Computed formation energy, volume per atom and band gap, crystals that contain indium

The table below lists the formation energy, volume per atom and band gap of 17 crystals that contain indium, which I calculated with RPBE in GPAW.

<table>
<tr><th>crystal</th><th>structure</th><th>formation energy (eV/atom)</th><th>volume per atom (Å³)</th><th>band gap (eV)</th></tr>
<tr><td>In2SbP</td><td>P3m1</td><td>−0.1518</td><td>32.02</td><td>0.00</td></tr>
<tr><td>InP</td><td>rock salt</td><td>0.0234</td><td>21.70</td><td>0.00</td></tr>
<tr><td>InP</td><td>WC type</td><td>0.1802</td><td>22.65</td><td>0.00</td></tr>
<tr><td>Ga2InSbP2</td><td>P3m1</td><td>−0.2512</td><td>26.51</td><td>0.00</td></tr>
<tr><td>InAg2Au</td><td>P3m1</td><td>−0.0075</td><td>20.19</td><td>0.00</td></tr>
<tr><td>InP</td><td>NiAs type</td><td>0.0800</td><td>22.08</td><td>0.00</td></tr>
<tr><td>GaInN2</td><td>R-3m</td><td>0.3633</td><td>11.58</td><td>0.38</td></tr>
<tr><td>Al5InSb6</td><td>P3m1</td><td>−0.1801</td><td>31.88</td><td>0.64</td></tr>
<tr><td>InAlN2</td><td>P3m1</td><td>−0.3577</td><td>13.52</td><td>0.85</td></tr>
<tr><td>In2O3</td><td>R-3c</td><td>−1.3802</td><td>13.53</td><td>0.94</td></tr>
<tr><td>ScInN2</td><td>P3m1</td><td>−0.6355</td><td>15.56</td><td>1.36</td></tr>
<tr><td>YInN2</td><td>R-3m</td><td>−0.5504</td><td>14.06</td><td>1.40</td></tr>
<tr><td>AlGaIn2O6</td><td>P-6m2</td><td>−1.7808</td><td>11.98</td><td>1.50</td></tr>
<tr><td>AlIn3O6</td><td>R3</td><td>−1.6786</td><td>12.23</td><td>1.55</td></tr>
<tr><td>InAlN2</td><td>R-3m</td><td>−0.1192</td><td>10.91</td><td>1.57</td></tr>
<tr><td>ScInN2</td><td>R-3m</td><td>−0.5967</td><td>12.45</td><td>1.87</td></tr>
<tr><td>Al3InO6</td><td>R3</td><td>−2.3511</td><td>10.01</td><td>3.43</td></tr>
</table>

In2SbP has the largest volume per atom in the table, 32.02 Å³, and Al3InO6 has the smallest volume per atom, 10.01 Å³. Sorting by volume per atom roughly reverses the order by band gap, since larger volumes per atom tend to come with smaller band gaps. One pair that does not fit is YInN2 (volume per atom 14.06 Å³, band gap 1.40 eV) and GaInN2 (volume per atom 11.58 Å³, band gap 0.38 eV). The volume per atom of YInN2 is larger, and still its band gap is larger. Taking only the 3 crystals that contain antimony, I get a mean volume per atom of 30.14 Å³, against 15.18 Å³ for all other entries.

Band gaps from RPBE are usually smaller than measured ones.